# Calculated band gap and formation energy of crystals that contain silver

All band gap and formation energy values in the following table come from r2SCAN+D3(BJ) calculations in GPAW 26.7.0. The table covers 14 crystals that contain silver.

| crystal | band gap (eV) | formation energy (eV/atom) |
|---|---|---|
| AgSe2N (Imm2) | 0.0 | 0.57 |
| ZnAg2SiH8 (P3m1) | 0.0 | 0.40 |
| GaAgTeSe (R3m) | 0.0 | -0.05 |
| Ga2Ag2TeSe3 (P3m1) | 0.0 | -0.06 |
| AgSbP2Se6 (C2) | 1.3 | -0.18 |
| AgGaS2 (P-6m2) | 0.0 | -0.21 |
| AgBiPCl (R3m) | 0.8 | -0.30 |
| CaAg2H2Cl2 (P4/mmm) | 0.0 | -0.46 |
| AlCd2AgSe4 (I-42m) | 1.3 | -0.72 |
| AgBiSCl2 (Cmcm) | 1.3 | -0.81 |
| BaAg2S2 (P-3m1) | 1.3 | -1.08 |
| AgF2 (Pbca) | 0.0 | -1.26 |
| NbAgSe2O7 (Cmcm) | 1.8 | -1.40 |
| AgBiF4 (R-3m) | 2.8 | -2.06 |

- The highest formation energy in the table belongs to AgSe2N (0.57 eV/atom), the lowest to AgBiF4 (-2.06 eV/atom).
- Crystals with a larger band gap mostly have a lower formation energy.
- Among the exceptions I count AgSbP2Se6 and AgF2. Here the crystal with the larger band gap, AgSbP2Se6 (1.3 eV against 0.0 eV), has the higher formation energy (-0.18 eV/atom against -1.26 eV/atom).